Here we look at 11 crystals of space group Cmcm. Their effective hole mass and formation energy were calculated with r2SCAN in VASP and are given in the table.

```
crystal   hole mass (mₑ)  formation energy (eV/atom)
HfAl2O5            1.091                     -3.4885
MgTi2O5            1.076                     -3.3239
SrBeO2             1.366                     -2.9432
BiPO4              0.717                     -2.1366
CrAsO4             2.158                     -1.7772
CsLuCdS3           0.763                     -1.6448
MnSeO4             1.139                     -1.2238
TlCdI3             0.891                     -0.8671
BiPS4              1.251                     -0.2968
BiPSe4             0.900                     -0.1307
BiSbSe4            0.878                     -0.0827
```

For these crystals, the formation energy and the effective hole mass seem to vary independently of each other. Of the crystals in the table, CrAsO4 has the largest effective hole mass, at 2.158 mₑ, and BiPO4 has the smallest effective hole mass, at 0.717 mₑ.